Listed here are lattice parameter a and density for 10 crystals of space group P-6m2 that contain carbon. The values were obtained from calculations with GFN1-xTB in tblite.

| crystal | a (Å) | density (g/cm³) |
|---|---|---|
| Ge3C | 3.75 | 5.06 |
| SiC | 3.16 | 2.85 |
| GeC3 | 2.97 | 3.23 |
| PbC11 | 2.93 | 3.88 |
| SiC3 | 2.90 | 2.18 |
| SnC11 | 2.82 | 3.13 |
| GeC7 | 2.78 | 2.85 |
| SiC7 | 2.72 | 2.28 |
| GeC11 | 2.69 | 2.68 |
| SiC11 | 2.64 | 2.23 |

Crystals with a higher density mostly have a larger lattice parameter a as well. One exception is given by GeC11 and SiC3, with values of density of 2.68 g/cm³ and 2.18 g/cm³ and values of lattice parameter a of 2.69 Å and 2.90 Å. Here the crystal with the higher density, GeC11, has the smaller lattice parameter a. A further exception is given by PbC11 and SiC: the density of PbC11 is higher (3.88 g/cm³ against 2.85 g/cm³), yet its lattice parameter a is smaller (2.93 Å against 3.16 Å). The lattice parameter a is largest for Ge3C and smallest for SiC11, with values of 3.75 Å and 2.64 Å respectively.